Using the unnamed code, the lattice parameter b and lattice parameter a of 13 crystals of space group Cmmm that contain carbon were calculated with HSE06. The results are tabulated below.

| crystal | b (Å) | a (Å) |
|---|---|---|
| V4C3O | 8.2792 | 5.8006 |
| Ti4CN3 | 8.4605 | 5.9903 |
| ZrTi3C4 | 8.8187 | 6.2370 |
| ZrTa3C4 | 8.9922 | 6.3761 |
| ZrNb3C4 | 9.0050 | 6.3796 |
| Zr3VC4 | 9.0750 | 6.4476 |
| Hf4CN3 | 9.0963 | 6.4462 |
| Zr4CN3 | 9.1781 | 6.5081 |
| Hf4C3O | 9.2160 | 6.5537 |
| Zr3TaC4 | 9.2312 | 6.5461 |
| Zr3NbC4 | 9.2348 | 6.5493 |
| Zr4C3O | 9.3020 | 6.6164 |
| ZrHf3C4 | 9.3090 | 6.5809 |

In general, the lattice parameter b is larger where the lattice parameter a is larger. One exception is given by Zr3VC4 and Hf4CN3, with values of lattice parameter a of 6.4476 Å and 6.4462 Å and values of lattice parameter b of 9.0750 Å and 9.0963 Å. Here the crystal with the larger lattice parameter a, Zr3VC4, has the smaller lattice parameter b.